**Computed minimum optical phonon frequency, maximum zone-centre phonon frequency without LO shift and formation energy of crystals that contain hydrogen**

The following minimum optical phonon frequency, maximum zone-centre phonon frequency without LO shift and formation energy of 9 crystals that contain hydrogen were calculated with UPET at the PET-OMat-S+D3(BJ) level.

| crystal | structure | min. optical phonon at Γ (cm⁻¹) | max. phonon at Γ, no LO shift (cm⁻¹) | formation energy (eV/atom) |
|---|---|---|---|---|
| CsNaMnH6 | F-43m | -268.55 | 1715.13 | -0.048 |
| SrLiTiH6 | F-43m | 160.68 | 1564.83 | -0.235 |
| NiH12C12N2Cl4 | P-1 | 68.34 | 3177.30 | -0.259 |
| SrReH9 | P6_3/mmc | 61.93 | 2144.91 | -0.318 |
| Sr2CaGa3Si3H3 | R3 | 99.35 | 1139.04 | -0.458 |
| Sr2CaGa3Sn3H3 | R3 | 72.79 | 1241.78 | -0.487 |
| Sr2CaGa3Ge3H3 | R3 | 93.46 | 1171.43 | -0.519 |
| CaH2 | fluorite | 727.87 | 987.06 | -0.629 |
| K3HI2 | P4/mmm | -82.55 | 632.09 | -1.131 |

As a rule, though not strictly, formation energies and maximum zone-centre phonon frequencies without LO shift rise together in this table. The tendency does not hold for CsNaMnH6 and NiH12C12N2Cl4. With a higher formation energy (-0.048 eV/atom against -0.259 eV/atom), CsNaMnH6 still has a lower maximum zone-centre phonon frequency without LO shift (1715.13 cm⁻¹ against 3177.30 cm⁻¹). The same deviation occurs for SrLiTiH6 and SrReH9. With a formation energy of -0.235 eV/atom against -0.318 eV/atom, SrLiTiH6 has the higher formation energy, while its maximum zone-centre phonon frequency without LO shift (1564.83 cm⁻¹) is lower than that of SrReH9 (2144.91 cm⁻¹). The formation energies span -1.131 eV/atom (K3HI2) to -0.048 eV/atom (CsNaMnH6). The series Sr2CaGa3Si3H3 -0.458 eV/atom, Sr2CaGa3Ge3H3 -0.519 eV/atom, Sr2CaGa3Sn3H3 -0.487 eV/atom replaces one element by the next in its group, but the formation energy shows no steady direction.

Imaginary phonon frequencies appear in this table with a negative sign. A structure with such frequencies is not stable in this form.